For 7 crystals of the NiAs type I have computed the lattice parameter c, formation energy and volume per atom with MS2, using VASP 6.6.1. The results are collected in the table below.

| crystal | c (Å) | formation energy (eV/atom) | volume per atom (Å³) |
|---|---|---|---|
| BiSb | 7.740 | 0.0777 | 31.35 |
| SiGe | 5.805 | 0.4611 | 17.59 |
| NbP | 6.396 | -0.5848 | 16.24 |
| ZrN | 5.471 | -1.8358 | 11.97 |
| NbC | 5.360 | -0.3653 | 11.33 |
| BP | 5.015 | 0.8924 | 10.06 |
| VN | 5.294 | -1.1373 | 8.58 |

Between formation energy and volume per atom the table shows no evident connection. Of the crystals in the table, BP has the highest formation energy, 0.8924 eV/atom, and ZrN the lowest, -1.8358 eV/atom.